**Gap between filled and empty levels and change in volume per atom of arsenic-doped crystals that contain oxygen**

Gap between filled and empty levels and change in volume per atom were calculated for 8 arsenic-doped crystals that contain oxygen with r2SCAN in the unnamed plane-wave code and are collected below.

```
crystal   crystal structure                      defect  gap between filled and empty levels (eV)  change in volume (%)
Bi2S3O12               C2/c  As-doped, cell of 34 atoms                                       4.9                   0.3
KPH2O4                 Fdd2  As-doped, cell of 32 atoms                                       5.6                   2.0
HfNb3O6                 R-3  As-doped, cell of 40 atoms                                       0.3                   2.2
LaAlO3                 R-3c  As-doped, cell of 40 atoms                                       2.9                   3.6
LaGaS2O                Pbcm  As-doped, cell of 40 atoms                                       0.6                   4.3
ZnGaNO               Pca2_1  As-doped, cell of 32 atoms                                       1.3                   4.7
ZrSiO4               I4_1/a  As-doped, cell of 24 atoms                                       1.0                   7.6
SnO2                   Pa-3  As-doped, cell of 24 atoms                                       0.0                   9.4
```

Crystals with a larger gap between filled and empty levels mostly have a smaller change in volume per atom. Counterexample: gap between filled and empty levels of As-doped ZnGaNO is larger than that of As-doped HfNb3O6 (1.3 eV, 0.3 eV), yet the change in volume per atom of As-doped ZnGaNO is larger (4.7 %, 2.2 %). Range of gap between filled and empty levels: from 0.0 eV for As-doped SnO2 to 5.6 eV for As-doped KPH2O4.